A table of point defects in crystals that contain gallium with gap between filled and empty levels and maximum atomic spin moment

So we have 13 point defects in crystals that contain gallium. For each, the table shows the gap between filled and empty levels and maximum atomic spin moment, calculated with r2SCAN+rVV10. The code was the unnamed code. The geometries here were relaxed with r2SCAN first. These calculations used them as they were.

| crystal | crystal structure | defect | gap between filled and empty levels (eV) | max. spin moment of an atom (μB) |
|---|---|---|---|---|
| ScZn3GaO6 | R3m | Zn vacancy (site 3 of 3), cell of 32 atoms | 0.00 | 0.4 |
| GaInSe2 | – | Pb-doped, sheet, cell of 32 atoms | 0.60 | 0.1 |
| Ga2Se3 | Cc | Cd-doped, cell of 50 atoms | 0.00 | 0.3 |
| Ga4GeO8 | C2/m | Hg-doped, cell of 26 atoms | 0.18 | 0.3 |
| Sc3GaO6 | R-3 | Sc vacancy (site 2 of 2), cell of 39 atoms | 0.59 | 0.7 |
| Ga2S3 | Cc | Hg-doped, cell of 40 atoms | 0.07 | 0.4 |
| Ga2Ag2TeS3 | C2 | Pb-doped, cell of 32 atoms | 0.09 | 0.2 |
| GaInCu2O4 | Pmma | Hg-doped, cell of 32 atoms | 0.00 | 0.1 |
| AlGaB4N6 | Cm | Pb-doped, cell of 72 atoms | 0.57 | 0.2 |
| Lu3GaO6 | R-3 | Pb-doped, cell of 40 atoms | 0.35 | 0.2 |
| Al2GaN3 | P3m1 | Cd-doped, cell of 48 atoms | 0.00 | 0.2 |
| Sc3AlGa2N6 | Cm | Sc vacancy (site 1 of 3), cell of 35 atoms | 0.19 | 0.6 |
| Ga3InN4 | P6_3mc | Ga interstitial, cell of 49 atoms | 0.00 | 0.1 |

Sort by the gap between filled and empty levels and look at the maximum atomic spin moment. It jumps around. No clear relation. Pb-doped GaInSe2 and the Sc vacancy in Sc3GaO6 have nearly equal gaps between filled and empty levels, 0.60 eV and 0.59 eV. Their maximum atomic spin moments differ clearly, 0.1 μB and 0.7 μB.